Calculated shear modulus and minimum optical phonon frequency of crystals of space group P-4m2

The following values of shear modulus and minimum optical phonon frequency were computed for 11 crystals of space group P-4m2. All calculations were performed with PET-OMat-S in UPET 0.3.1.

<table>
<tr><th>crystal</th><th>shear modulus (GPa)</th><th>min. optical phonon at Γ (cm⁻¹)</th></tr>
<tr><td>Si11Sn</td><td>53.69</td><td>67.42</td></tr>
<tr><td>La2AgAuSb4</td><td>32.42</td><td>41.20</td></tr>
<tr><td>Mn3FeNi3Pt</td><td>71.54</td><td>98.83</td></tr>
<tr><td>GaAlN2</td><td>115.24</td><td>250.77</td></tr>
<tr><td>FeNi3PdPt3</td><td>77.16</td><td>87.61</td></tr>
<tr><td>In6Sb5As</td><td>18.14</td><td>29.00</td></tr>
<tr><td>Ni3Ag3Sn2</td><td>23.11</td><td>44.03</td></tr>
<tr><td>Li2Co3Ni3C2</td><td>80.74</td><td>104.04</td></tr>
<tr><td>MnFeCo2Ni4</td><td>85.69</td><td>158.98</td></tr>
<tr><td>Na2MnCoAs2</td><td>26.81</td><td>107.90</td></tr>
<tr><td>Ni3Pt3Sb2</td><td>23.92</td><td>39.77</td></tr>
</table>

At one end of the range lies GaAlN2, whose shear modulus of 115.24 GPa is the highest in the table. At the other end lies In6Sb5As, with 18.14 GPa. Crystals with a higher shear modulus are generally found to have a higher minimum optical phonon frequency as well, although the trend is not followed in every case.

If FeNi3PdPt3 is compared with Na2MnCoAs2, the tendency is seen to be reversed. The shear modulus of FeNi3PdPt3 (77.16 GPa) is higher than that of Na2MnCoAs2 (26.81 GPa), whereas its minimum optical phonon frequency (87.61 cm⁻¹) is lower than that of Na2MnCoAs2 (107.90 cm⁻¹). Averaged over the 3 crystals that contain antimony, the shear modulus comes to 24.83 GPa, against 66.75 GPa for the crystals that do not.

Whether all of these crystals can actually be made is not shown by calculations of this kind, and some exist only on paper.